**Crystals that contain gallium compared by density, volume per atom and band gap**

Listed below are density, volume per atom and band gap of 8 crystals that contain gallium. Every value was calculated with TPSS using VASP 6.6.1.

```
crystal,density (g/cm³),volume per atom (Å³),band gap (eV)
AlGa2SbN2 (P3m1),5.469,16.001,0.00
GaSb (zinc blende),5.408,29.396,0.00
AlGaIn2N4 (Pm),5.902,13.446,0.50
Y2GaN3 (Cm),5.205,15.397,1.21
Al2Ga3InN6 (Pm),5.377,11.889,1.47
GaN (wurtzite),5.988,11.609,1.74
Al2GaN3 (P3m1),4.207,10.901,2.86
ScGaO3 (R32),4.960,10.891,3.89
```

Looking at the volume per atom alone, the range runs from 10.891 Å³ for ScGaO3 to 29.396 Å³ for GaSb. In most cases, the band gap is smaller where the volume per atom is larger. Y2GaN3 runs against this: its volume per atom is larger than that of AlGaIn2N4 (15.397 Å³ against 13.446 Å³), yet its band gap, 1.21 eV, is larger than the 0.50 eV of AlGaIn2N4.